### Calculated net spin moment per atom, volume per atom and band gap of crystals that contain magnesium

The table lists net spin moment per atom, volume per atom and band gap for 6 crystals that contain magnesium, calculated with PBEsol in VASP 6.6.1. Unlike the other columns, mean atomic mass needs no calculation beyond the formula.

\begin{tabular}{lrrrr}
\hline
crystal & net moment per atom (μB) & mean atomic mass (u) & volume per atom (Å³) & band gap (eV) \\
\hline
Li2MgMn3O8 (R-3m) & 0.6 & 23.64 & 9.735 & 0.7 \\
NdMg (P4/mmm) & 0.0 & 84.27 & 28.723 & 0.0 \\
Mg3Co5O8 (P3m1) & 0.9 & 30.97 & 11.386 & 0.0 \\
MgTi2 (P6\_3/mmc) & 0.3 & 40.01 & 17.830 & 0.0 \\
Ca3Gd2Mg3 (R-3m) & 2.0 & 63.46 & 30.975 & 0.0 \\
NaNdMgHg (F-43m) & 1.0 & 98.03 & 26.097 & 0.0 \\
\hline
\end{tabular}

The mean atomic mass and the volume per atom tend to rise together: a higher mean atomic mass mostly comes with a larger volume per atom. Compare NaNdMgHg and Ca3Gd2Mg3: the mean atomic mass is higher for NaNdMgHg (98.03 u, against 63.46 u), but the volume per atom is smaller (26.097 Å³, against 30.975 Å³). Ca3Gd2Mg3 has the largest volume per atom in the table, 30.975 Å³, and Li2MgMn3O8 the smallest, 9.735 Å³.